## Table of minimum optical phonon frequency, Debye temperature and shear modulus for crystals of three elements

Below are the minimum optical phonon frequency, Debye temperature and shear modulus of 11 crystals of three elements. They were calculated, not measured. The method was PET-MAD-S 1.6, and the program was UPET.

```
crystal  structure  min. optical phonon at Γ (cm⁻¹)  elastic Debye temperature (K)  shear modulus (GPa)
Sr2ZnH6     I4/mmm                             −326                            381                 26.7
ZnPbP2       P-4m2                               64                            271                 32.0
KBeN          Cmce                               84                            604                 49.0
Hf2VN3       P-3m1                              100                            523                141.1
Al3As2P       Imm2                              101                            423                 42.3
ZrTa3C2       C2/m                              108                            395                106.3
GeSn5N8       R-3m                              111                            544                107.0
Ga2PN        P-4m2                              136                            503                 71.1
Si4SnC5      I-4m2                              141                            872                151.7
TaNbN2          Pc                              162                            651                222.8
YSc5N6        Cmmm                              175                            832                155.7
```

Si4SnC5 has the highest Debye temperature of the table, 872 K. ZnPbP2 has the lowest, 271 K. The table shows a tendency. A higher shear modulus usually comes with a higher Debye temperature. Hf2VN3 does not fit this pattern when set beside KBeN. Its shear modulus is higher, 141.1 GPa against 49.0 GPa. Its Debye temperature is lower, 523 K against 604 K. A further exception involves TaNbN2 and Si4SnC5. The shear modulus is 222.8 GPa for TaNbN2 and 151.7 GPa for Si4SnC5. So TaNbN2 has the higher shear modulus. Its Debye temperature of 651 K is nevertheless lower than the 872 K of Si4SnC5. Taken together, the 3 crystals that contain phosphorus average 399 K in Debye temperature. The remaining crystals average 600 K.

The phonon table lists imaginary frequencies as negative numbers. Each such entry shows that the structure is not stable in this form.